I calculated the maximum gap near the Fermi level, change in volume per atom and distance to the site's neighbours for 11 point defects in crystals that contain indium with PBEsol, using VASP, and put the results in the table below.

| crystal | crystal structure | defect | max. gap near the Fermi level (eV) | change in volume (%) | mean distance to neighbours (Å) |
|---|---|---|---|---|---|
| GaInN2 | P-4m2 | Al-doped, cell of 32 atoms | 0.404 | -0.45 | 1.919 |
| Ga2In3N5 | Cm | Al-doped, cell of 30 atoms | 0.400 | -2.59 | 1.918 |
| Sc3InN4 | C2/m | 16.7% Zr | 0.485 | 0.69 | 2.234 |
| YSc2In3N6 | Cm | 16.7% O | 0.724 | 2.00 | 2.412 |
| In4AsP3 | P-43m | Se-doped, cell of 32 atoms | 0.244 | 1.19 | 2.718 |
| Al5InN6 | P3m1 | 6.67% Mg | 1.898 | 0.79 | 2.057 |
| LiInO2 | R-3m | As-doped, cell of 28 atoms | 1.059 | 7.08 | 2.609 |
| GaInO3 | P6_3/mmc | 16.7% F | 0.830 | 6.41 | 2.359 |
| Al2InAsP2 | P3m1 | Si-doped, cell of 24 atoms | 0.723 | 0.71 | 2.417 |
| AlGaIn2P4 | P-4m2 | Cd-doped, cell of 32 atoms | 1.096 | 1.11 | 2.518 |
| AlGa3In2N6 | Cm | Sn-doped, cell of 36 atoms | 0.994 | 0.62 | 2.085 |

The change in volume per atom ranges from -2.59 % for Al-doped Ga2In3N5 up to 7.08 % for As-doped LiInO2. As a rule, a larger distance to the site's neighbours goes along with a larger change in volume per atom in this table, though it doesn't hold for every pair. A case that breaks the pattern is Cd-doped AlGaIn2P4. Its distance to the site's neighbours is larger than that of GaInO3 with 16.7% F (2.518 Å vs. 2.359 Å), and still its change in volume per atom is smaller, 1.11 % against 6.41 % for GaInO3 with 16.7% F. Sc3InN4 with 16.7% Zr also goes against the trend when compared with Al5InN6 with 6.67% Mg. Its distance to the site's neighbours is larger at 2.234 Å against 2.057 Å, while its change in volume per atom is smaller at 0.69 % against 0.79 %. Averaged over the 6 crystals that contain nitrogen, the change in volume per atom is 0.18 %, compared with 3.30 % for the others.